Calculated ionisation energy, band gap, electron affinity and surface energy of films with (110) faces

The table below contains 9 films with (110) faces, together with their ionisation energy, band gap, electron affinity and surface energy as calculated in VASP with LDA.

```
crystal      crystal structure    film  ionisation energy (eV)  band gap (eV)  electron affinity (eV)  surface energy (J/m²)
AlP(110)           zinc blende   3.8 Å                     6.2            2.2                    4.02                    0.9
Si2N2O(110)             Cmc2_1  18.7 Å                     7.0            3.7                    3.24                    2.1
MgZnO2(110)             P4/mmm  12.6 Å                     4.7            1.4                    3.32                    1.0
TiO2(110)             P4_2/mnm   6.4 Å                     7.8            2.3                    5.47                    0.7
GaSb(110)          zinc blende  10.8 Å                     4.7            0.4                    4.29                    0.7
InSb(110)          zinc blende   4.6 Å                     5.0            1.0                    3.97                    0.5
CdF2(110)             fluorite   7.5 Å                     7.7            2.9                    4.78                    0.7
GaAs(110)                 Pa-3  12.2 Å                     4.8            0.2                    4.61                    0.8
SnS2(110)                I-42d   7.6 Å                     6.4            1.3                    5.11                    0.7
```

On the whole, a higher ionisation energy goes together with a larger band gap in this table. The tendency does not hold for every pair. For TiO2(110), the ionisation energy is higher than for Si2N2O(110) (7.8 eV and 7.0 eV), but the band gap is smaller (2.3 eV and 3.7 eV).